## Change in volume per atom, substitution energy and maximum gap near the Fermi level across point defects in crystals that contain zinc

The table lists change in volume per atom, substitution energy and maximum gap near the Fermi level for 14 point defects in crystals that contain zinc, all computed with PBE in VASP.

| crystal | crystal structure | defect | change in volume (%) | substitution energy (eV) | max. gap near the Fermi level (eV) |
|---|---|---|---|---|---|
| Mg3ZnO4 | Pm-3m | S-doped, cell of 32 atoms | 5.2 | 4.64 | 1.96 |
| MgZnGe2O6 | R3 | Li-doped, cell of 40 atoms | -0.3 | 3.43 | 2.79 |
| ZnCdSeS | P3m1 | N-doped, −1% biaxial strain in the (0001) plane, cell of 36 atoms | -1.3 | 3.37 | 0.97 |
| MgZn5O6 | P3m1 | Cl-doped, cell of 48 atoms | 3.2 | 3.11 | 0.61 |
| Mg2ZnCdO4 | P4/mmm | Na-doped, cell of 32 atoms | 0.1 | 2.27 | 0.46 |
| ZnCdSe2 | R3m | Cu-doped, cell of 28 atoms | -0.9 | 1.64 | 0.56 |
| ZnS | zinc blende | Cl-doped, cell of 32 atoms | 2.7 | 1.53 | 1.88 |
| ZnTe | zinc blende | Sb-doped, cell of 32 atoms | -0.2 | 1.43 | 0.99 |
| Zn5HgSe3S3 | P3m1 | P-doped, cell of 36 atoms | -0.1 | 1.40 | 0.65 |
| MgZnO2 | R-3m | F-doped, cell of 32 atoms | 2.6 | 0.67 | 1.65 |
| ZnCdTe2 | P3m1 | Li-doped, cell of 36 atoms | -0.1 | -0.27 | 0.80 |
| ZnSiN2 | R3m | Al-doped, −1.6% biaxial strain in the (0001) plane, cell of 28 atoms | 0.3 | -0.81 | 1.00 |
| ZnSnO3 | R-3 | Al-doped, cell of 40 atoms | -2.1 | -1.49 | 1.42 |
| InGaZnO4 | R3m | Mg-doped, cell of 28 atoms | -0.2 | -2.62 | 1.33 |

The largest maximum gap near the Fermi level belongs to Li-doped MgZnGe2O6 (2.79 eV) and the smallest to Na-doped Mg2ZnCdO4 (0.46 eV). Sorting by the change in volume per atom does not sort the maximum gap near the Fermi level in any clear way. The 4 crystals that contain cadmium have a mean maximum gap near the Fermi level of 0.70 eV, the others 1.43 eV. Energies refer to neutral defects, and the pure elements serve as the reservoir for exchanged atoms.